### Computed minimum direct gap, electron affinity and ionisation energy of films with (010) faces that contain chlorine

Let's start with the table. It holds the minimum direct gap, electron affinity and ionisation energy of 6 films with (010) faces that contain chlorine, all computed with HSE06@PBE in GPAW 26.7.0. These calculations use structures that were relaxed with a different method, r2SCAN.

| crystal | crystal structure | film | minimum direct gap (eV) | electron affinity (eV) | ionisation energy (eV) |
|---|---|---|---|---|---|
| BaCSNCl(010) | P2_1/m | 9.3 Å | 5.34 | 1.2 | 6.42 |
| CaCl2(010) | Pnnm | 9.7 Å | 6.79 | 2.0 | 8.79 |
| KClO3(010) | P2_1/m | 16.8 Å | 6.98 | 0.9 | 7.79 |
| BaCl2(010) | Pnma | 4.7 Å | 7.15 | 1.7 | 8.80 |
| PbCl2(010) | Pnma | 9.0 Å | 4.54 | 3.3 | 7.82 |
| CsGeBr2Cl(010) | Cm | 8.0 Å | 3.98 | 2.5 | 6.45 |

If you sort by minimum direct gap, the electron affinity tends to drop as you go along. It is a tendency, not a strict rule. CaCl2(010) and BaCSNCl(010) go against the trend. CaCl2(010) has the larger minimum direct gap of the two (6.79 eV versus 5.34 eV), but its electron affinity of 2.0 eV is larger than the 1.2 eV we get for BaCSNCl(010).